Listed here are the effective hole mass, mean nearest-neighbour distance and band gap of 8 crystals of space group I-4m2 that contain oxygen, each value calculated with PBE in VASP.

| crystal | hole mass (mₑ) | mean nearest-neighbour distance (Å) | band gap (eV) |
|---|---|---|---|
| Li2TiPbO4 | 0.7 | 2.09 | 0.374 |
| NbGaO4 | 1.3 | 2.00 | 1.715 |
| TaAlSi2O8 | 2.0 | 1.69 | 3.805 |
| ZrSi2GeO8 | 2.1 | 1.71 | 1.264 |
| ZrTiSi2O8 | 2.3 | 1.71 | 2.468 |
| ZrSi2SnO8 | 2.4 | 1.73 | 2.571 |
| Zr2SiGeO8 | 2.8 | 1.78 | 4.577 |
| LuNbSiGeO8 | 6.2 | 1.78 | 2.855 |

I find that a larger band gap usually goes with a larger effective hole mass here. One deviation concerns TaAlSi2O8 and ZrTiSi2O8: with 3.805 eV against 2.468 eV, TaAlSi2O8 has the larger band gap, yet its effective hole mass, 2.0 mₑ, is smaller than the 2.3 mₑ of ZrTiSi2O8. In this table the largest band gap belongs to Zr2SiGeO8, with 4.577 eV, and the smallest band gap to Li2TiPbO4, with 0.374 eV.